### Crystals of space group C2/c: density, formation energy, minimum direct gap and effective hole mass

All values in the table are calculated results: the density, formation energy, minimum direct gap and effective hole mass of 15 crystals of space group C2/c, obtained with PBEsol in VASP.

| crystal | density (g/cm³) | formation energy (eV/atom) | minimum direct gap (eV) | hole mass (mₑ) |
|---|---|---|---|---|
| ScGaO3 | 4.33 | -2.628 | 2.9 | 2.44 |
| CaGe2O5 | 4.81 | -2.207 | 2.7 | 2.58 |
| AlCuW2O8 | 7.81 | -2.163 | 1.1 | 2.49 |
| CaSn2O5 | 5.30 | -2.030 | 1.6 | 2.15 |
| GaCuW2O8 | 8.14 | -1.913 | 0.9 | 1.98 |
| Sc2AlN3 | 4.26 | -1.754 | 1.5 | 0.40 |
| Ge2SnO6 | 4.97 | -1.692 | 2.3 | 2.76 |
| MnCrCdO4 | 5.89 | -1.654 | 0.6 | 2.12 |
| SbO2 | 6.67 | -1.488 | 2.3 | 1.27 |
| YAl2N3 | 4.84 | -1.315 | 2.3 | 0.48 |
| SrC2N2O2 | 2.85 | -1.173 | 5.6 | 1.96 |
| VAg3O4 | 6.51 | -1.136 | 1.1 | 1.10 |
| KAlSe2 | 3.18 | -1.102 | 2.7 | 1.05 |
| AlGa2N3 | 6.38 | -0.575 | 1.5 | 0.63 |
| NaSi | 1.84 | -0.009 | 1.2 | 0.60 |

Crystals with a larger effective hole mass mostly have a lower formation energy. SrC2N2O2 and Sc2AlN3 depart from this pattern. The effective hole mass is larger for SrC2N2O2 (1.96 mₑ) than for Sc2AlN3 (0.40 mₑ), yet the formation energy of SrC2N2O2, at -1.173 eV/atom, is higher than the -1.754 eV/atom found for Sc2AlN3. Ge2SnO6 compared with ScGaO3 does not follow the tendency either. With 2.76 mₑ against 2.44 mₑ, Ge2SnO6 has the larger effective hole mass, yet Ge2SnO6 has a formation energy of -1.692 eV/atom, which is higher than the -2.628 eV/atom we got for ScGaO3. The 10 crystals that contain oxygen have a mean effective hole mass of 2.08 mₑ, compared with 0.63 mₑ for the others. Of all the crystals in the table, Ge2SnO6 has the largest effective hole mass (2.76 mₑ) and Sc2AlN3 the smallest (0.40 mₑ).